## A computational survey of surface energy and density of states near the Fermi level in films with (11-20) faces

Using SIESTA at the PBE level, I obtained the surface energy and density of states near the Fermi level for 9 films with (11-20) faces, as tabulated below.

```
crystal           crystal structure   film  surface energy (J/m²)  DOS within 0.2 eV of the Fermi level (states/eV per atom)
SrLa(11-20)                 WC type  7.7 Å                  0.752                                                        2.0
NiPt(11-20)                    R-3m  8.1 Å                  2.340                                                        1.7
CoPdO2(11-20)                  R-3m  4.3 Å                  1.563                                                        0.9
TaFeN2(11-20)                 P-6m2  5.9 Å                  1.677                                                        0.7
ScV2BrN2(11-20)               P-6m2  6.2 Å                  0.681                                                        0.7
TaVC2(11-20)                   R-3m  4.6 Å                  3.371                                                        0.6
InNiCu(11-20)                  P3m1  4.2 Å                  1.161                                                        0.6
SrAl2GaSi(11-20)              P-3m1  8.4 Å                  0.811                                                        0.4
NaCu4Sb2(11-20)                R-3m  4.3 Å                  0.795                                                        0.3
```

The density of states near the Fermi level does not follow the surface energy in any clear way here. The surface energy ranges from 0.681 J/m² for ScV2BrN2(11-20) to 3.371 J/m² for TaVC2(11-20).